Listed below are the elastic constant C13, elastic constant C11 and minimum direct gap of 16 crystals of space group P-3m1, as calculated in VASP with LDA.

\begin{tabular}{lrrr}
\hline
crystal & C13 (GPa) & C11 (GPa) & minimum direct gap (eV) \\
\hline
MgBe2N2 & 73.88 & 475.91 & 5.46 \\
Sc2AlN3 & 108.62 & 474.58 & 1.66 \\
Mg2ZnO3 & 100.23 & 349.54 & 3.43 \\
Mg2CdO3 & 102.03 & 289.37 & 2.36 \\
ScAlCu2O4 & 120.86 & 246.80 & 2.15 \\
ScGaCu2O4 & 122.95 & 233.95 & 1.75 \\
ScInCu2O4 & 121.89 & 210.24 & 1.22 \\
MgBe2P2 & 41.23 & 210.09 & 2.72 \\
MgBe2As2 & 36.15 & 180.76 & 2.49 \\
CaBe2As2 & 37.73 & 172.81 & 1.26 \\
Sr2CaF6 & 68.80 & 141.51 & 7.03 \\
BaCa2As2 & 29.57 & 72.01 & 1.29 \\
BaCa2Bi2 & 23.33 & 55.26 & 1.33 \\
Na2PdC2 & 19.55 & 51.51 & 0.75 \\
K2PdC2 & 13.38 & 44.04 & 1.38 \\
Cs2PdC2 & 12.43 & 39.02 & 1.68 \\
\hline
\end{tabular}

Among these crystals, the elastic constant C11 is highest for MgBe2N2 (475.91 GPa) and lowest for Cs2PdC2 (39.02 GPa). The elastic constant C13 and the elastic constant C11 tend to increase together: crystals with a higher elastic constant C13 mostly show a higher elastic constant C11. ScGaCu2O4 departs from this tendency: its elastic constant C13 is higher than that of MgBe2N2 (122.95 GPa against 73.88 GPa), yet its elastic constant C11 is lower (233.95 GPa against 475.91 GPa).